For 8 point defects in crystals that contain silicon I ran PET-OMat-S calculations in UPET. The table shows the resulting distance to the site's neighbours and change in volume per atom.

| crystal | crystal structure | defect | mean distance to neighbours (Å) | change in volume (%) |
|---|---|---|---|---|
| Si3C2 | Cm | 16.7% B | 1.6101 | -7.724 |
| Si4GeC3 | P-43m | 12.5% P | 2.0090 | -0.689 |
| SiGe | R3m | 12.5% P, +0.5% biaxial strain in the (0001) plane | 2.4057 | -0.194 |
| Ti5SiN8 | I-4 | Ga-doped, cell of 28 atoms | 1.9325 | -0.148 |
| SiSn | R3m | Sb-doped, cell of 30 atoms | 2.7357 | 0.414 |
| Si11Ge3 | R3m | Ga-doped, cell of 42 atoms | 2.4141 | 0.558 |
| CoNiSi4 | R-3m | 6.25% As | 2.5886 | 1.701 |
| NiPd2PtSi4 | P4mm | 25% Sb, −2.4% biaxial strain in the (001) plane | 2.9971 | 14.313 |

The distance to the site's neighbours ranges from 1.6101 Å for Si3C2 with 16.7% B up to 2.9971 Å for NiPd2PtSi4 with 25% Sb. In general, the change in volume per atom and the distance to the site's neighbours go up together here. Where the change in volume per atom is larger, the distance to the site's neighbours tends to be larger too. One case that doesn't fit is Ga-doped Ti5SiN8 compared with Si4GeC3 with 12.5% P. The change in volume per atom of Ga-doped Ti5SiN8 is -0.148 % and that of Si4GeC3 with 12.5% P is -0.689 %, but the distance to the site's neighbours of Ga-doped Ti5SiN8 (1.9325 Å) is smaller than the 2.0090 Å of Si4GeC3 with 12.5% P.